# Crystals of three elements and their elastic constant C11, Poisson's ratio and density

For 9 crystals of three elements, the elastic constant C11, Poisson's ratio and density were obtained from LDA calculations carried out with GPAW, and the results are collected in the following table.

| crystal | C11 (GPa) | Poisson's ratio | density (g/cm³) |
|---|---|---|---|
| SbAsO4 (I4_1/a) | 219 | 0.4462 | 6.144 |
| TiGaCu2 (Heusler) | 192 | 0.3544 | 7.985 |
| ZrPtGe (half-Heusler) | 235 | 0.3224 | 10.602 |
| ScPdSb (half-Heusler) | 177 | 0.3050 | 7.508 |
| ScPtSb (half-Heusler) | 199 | 0.3016 | 9.830 |
| ZrHfN2 (P4/mmm) | 523 | 0.2531 | 10.933 |
| TaMoC2 (P-3m1) | 555 | 0.2510 | 11.738 |
| ScNiSb (half-Heusler) | 236 | 0.2413 | 7.070 |
| Ca3AsCl3 (Pm-3m) | 115 | 0.2380 | 2.851 |

- A higher elastic constant C11 is usually accompanied by a higher density in this table.
- An exception is ScNiSb compared with ScPtSb. Its elastic constant C11 is higher: 236 GPa versus 199 GPa. Its density is lower: 7.070 g/cm³ versus 9.830 g/cm³.
- The elastic constant C11 is highest for TaMoC2, with 555 GPa, and lowest for Ca3AsCl3, with 115 GPa.
- Along the series ScNiSb 236 GPa, ScPdSb 177 GPa, ScPtSb 199 GPa, which differ only in one element from the same group, the elastic constant C11 rises at some steps and falls at others.